Below are 13 point defects in crystals that contain arsenic with their distance to the site's neighbours, maximum gap near the Fermi level and change in volume per atom, calculated with r2SCAN+rVV10 using the unnamed plane-wave code.

| crystal | crystal structure | defect | mean distance to neighbours (Å) | max. gap near the Fermi level (eV) | change in volume (%) |
|---|---|---|---|---|---|
| Al8SbAs7 | C2 | Sn-doped, cell of 32 atoms | 2.70 | 1.4 | 1.48 |
| GaAlAs2 | Pmn2_1 | Si-doped, cell of 32 atoms | 2.41 | 1.5 | 0.08 |
| Al3Ga4As5P2 | R3m | Si-doped, cell of 42 atoms | 2.38 | 1.3 | −0.04 |
| Ge2As2Te5 | P-3m1 | Sb-doped, cell of 36 atoms | 3.02 | 0.3 | 0.71 |
| BeSnAs2 | I-42d | 10% In | 2.61 | 1.0 | −0.17 |
| ZnSnAs2 | I-42d | Ga-doped, cell of 32 atoms | 2.46 | 0.5 | −1.64 |
| Ga2AsP | R3m | Si-doped, cell of 32 atoms | 2.37 | 1.2 | −0.24 |
| Ba2MgAs2 | Cmc2_1 | Cs-doped, cell of 30 atoms | 3.50 | 1.3 | 0.96 |
| Ga5In2As2P5 | R3m | 25% Se | 2.52 | 0.2 | 1.42 |
| As2S3 | C2/m | 12.5% Sn | 2.63 | 0.8 | 0.80 |
| Ga3InAs4 | Amm2 | Zn-doped, cell of 32 atoms | 2.41 | 0.5 | −1.78 |
| Al2AsP | P3m1 | C-doped, cell of 48 atoms | 2.03 | 1.4 | −2.19 |
| MgGeAs2 | I-42d | Ta-doped, cell of 32 atoms | 2.48 | 0.6 | 0.89 |

Ordering the crystals by rising distance to the site's neighbours puts them roughly in order of rising change in volume per atom too. Sb-doped Ge2As2Te5 and Ga5In2As2P5 with 25% Se go against this. Sb-doped Ge2As2Te5 has the larger distance to the site's neighbours (3.02 Å against 2.52 Å), yet its change in volume per atom is smaller (0.71 % against 1.42 %). The range of change in volume per atom runs from −2.19 % for C-doped Al2AsP up to 1.48 % for Sn-doped Al8SbAs7.